# Table of calculated density of states near the Fermi level and volume per atom: crystals of space group Amm2

Below are 8 crystals of space group Amm2, each with its density of states near the Fermi level and volume per atom as calculated with PBE in VASP.

```
crystal     DOS within 0.2 eV of the Fermi level (states/eV per atom)  volume per atom (Å³)
LiGe2C4                                                         0.303                 12.60
WGeO5                                                           0.119                 12.83
Zr3TiN2                                                         0.522                 15.26
Mg4SiGe3                                                        0.367                 19.44
Mg6CuSn                                                         0.403                 21.30
TaSi3Ge4                                                        0.343                 23.04
Ca4Bi2PN                                                        0.210                 26.89
Ca2Zr2Se5S                                                      0.123                 28.70
```

The density of states near the Fermi level does not follow the volume per atom in any clear way here. LiGe2C4 and WGeO5 have nearly the same volume per atom (12.60 Å³ and 12.83 Å³) but clearly different values of the density of states near the Fermi level (0.303 states/eV per atom and 0.119 states/eV per atom). Averaged over the 4 crystals that contain germanium, the volume per atom is 16.98 Å³, compared with 23.04 Å³ for the rest. The largest volume per atom belongs to Ca2Zr2Se5S (28.70 Å³), the smallest to LiGe2C4 (12.60 Å³).

Measured volumes are usually slightly smaller than those from PBE, so PBE densities are usually slightly too low.